Computed values for crystals that contain arsenic: formation energy, density and mean nearest-neighbour distance

For 17 crystals that contain arsenic, the formation energy, density and mean nearest-neighbour distance were calculated with PBE using VASP, and the results are collected in the following table. Unlike the other columns, the mean atomic mass is not calculated but is fixed by the chemical formula. PBE usually gives volumes slightly larger than measured ones, and so densities that are slightly too low.

| crystal | structure | formation energy (eV/atom) | density (g/cm³) | mean nearest-neighbour distance (Å) | mean atomic mass (u) |
|---|---|---|---|---|---|
| Ga3Sb3As2N4 | Cm | 0.2567 | 5.8 | 2.113 | 65.03 |
| As2TeS2 | I4_1md | 0.1482 | 3.7 | 2.318 | 68.31 |
| Cu4SbAs | P4mm | 0.0299 | 8.0 | 2.552 | 75.14 |
| MgAlCuAs2 | Pmmm | 0.0146 | 3.9 | 2.576 | 52.94 |
| SbAs3 | R-3m | 0.0109 | 5.7 | 2.599 | 86.63 |
| Al2GaBAs4 | Cm | -0.0570 | 4.2 | 2.315 | 54.27 |
| In5AsP3N | Cm | -0.0986 | 5.1 | 2.439 | 75.60 |
| Ga5As2P2N | R3m | -0.2228 | 4.7 | 2.287 | 57.44 |
| GaIn7As4P4 | Pmm2 | -0.2398 | 4.9 | 2.559 | 81.07 |
| GaInAsP | Pc | -0.2902 | 4.8 | 2.459 | 72.61 |
| InAgAsCl | I2_12_12_1 | -0.2932 | 4.6 | 2.591 | 83.27 |
| SrAg4As2 | R-3m | -0.3229 | 7.4 | 2.785 | 95.56 |
| MoAsP | Cmc2_1 | -0.4067 | 7.0 | 2.372 | 67.28 |
| Al2Ga2AsP3 | Cm | -0.4789 | 3.5 | 2.395 | 45.16 |
| Al2AsN | P3m1 | -0.5020 | 3.6 | 2.063 | 35.72 |
| Ba3BiAs | P6_3/mmc | -0.8343 | 5.2 | 3.307 | 139.18 |
| Zn2As2O7 | C2/m | -1.2787 | 4.7 | 1.775 | 35.69 |

The mean nearest-neighbour distance ranges from 1.775 Å for Zn2As2O7 to 3.307 Å for Ba3BiAs. The mean nearest-neighbour distance and the mean atomic mass tend to rise together: most crystals with a larger mean nearest-neighbour distance also have a higher mean atomic mass. A case that does not fit is that of MgAlCuAs2 and As2TeS2. The mean nearest-neighbour distance is 2.576 Å for MgAlCuAs2 and 2.318 Å for As2TeS2, and the mean atomic mass is 52.94 u and 68.31 u, so the crystal with the larger mean nearest-neighbour distance here has the lower mean atomic mass. The same kind of departure appears when Al2Ga2AsP3 is compared with Ga3Sb3As2N4. At 2.395 Å, the mean nearest-neighbour distance of Al2Ga2AsP3 is larger than that of Ga3Sb3As2N4, which is 2.113 Å, but the mean atomic mass of Al2Ga2AsP3, at 45.16 u, is lower than the value of 65.03 u for Ga3Sb3As2N4.